## Crystals that contain calcium compared by mean nearest-neighbour distance, elastic constant C33 and elastic constant C13

We take 8 crystals that contain calcium and compare their mean nearest-neighbour distance, elastic constant C33 and elastic constant C13, calculated with HSE06 using the unnamed code.

```
crystal             mean nearest-neighbour distance (Å)  C33 (GPa)  C13 (GPa)
Ca3MgC4N8 (R-3m)                                  1.510      237.5      53.83
Ca6SiGeO2 (P4/mmm)                                2.549      136.8      27.05
CaYFe2O5 (P4/mmm)                                 2.091      186.4      71.68
CaPbO3 (R-3)                                      2.170      155.8      72.54
BaCa3Sb2O (I4mm)                                  2.775       41.5      23.53
Ca2GaAgSe4 (I-42m)                                2.568       50.7      36.64
Ca2Ti2O5 (P4/mmm)                                 2.086      188.8      75.26
Sr4CaO5 (I4/m)                                    2.491      180.4      52.66
```

As the mean nearest-neighbour distance goes up, the elastic constant C33 mostly goes down. The trend fails for Sr4CaO5 and CaPbO3. Sr4CaO5 leads in mean nearest-neighbour distance, 2.491 Å to 2.170 Å, and yet its elastic constant C33 of 180.4 GPa is higher than the 155.8 GPa of CaPbO3.